Band gaps of crystals of space group Amm2

We calculated band gaps for 8 crystals of space group Amm2 with PBEsol, running GPAW. The values follow. The crystal structures were relaxed beforehand with r2SCAN. Unlike the other columns, mean atomic mass is taken from the formula, not calculated.

```
crystal,band gap (eV),mean atomic mass (u)
Ni2Pd4Sn3,0.0,99.9
GeSn,0.0,95.7
TiAl4W,0.0,56.6
In4As3P,0.0,89.4
AlGa2InAs4,0.3,72.6
Ga4As3P,0.7,66.8
AlGa2InP4,1.1,50.6
Al4As3P,1.2,45.5
```

Broadly, band gap falls as mean atomic mass rises. An exception is AlGa2InAs4. Its mean atomic mass, 72.6 u, is higher than that of TiAl4W, 56.6 u, but its band gap, 0.3 eV, is larger than the 0.0 eV of TiAl4W. The 4 crystals that contain phosphorus have a mean band gap of 0.8 eV, the others one of 0.1 eV.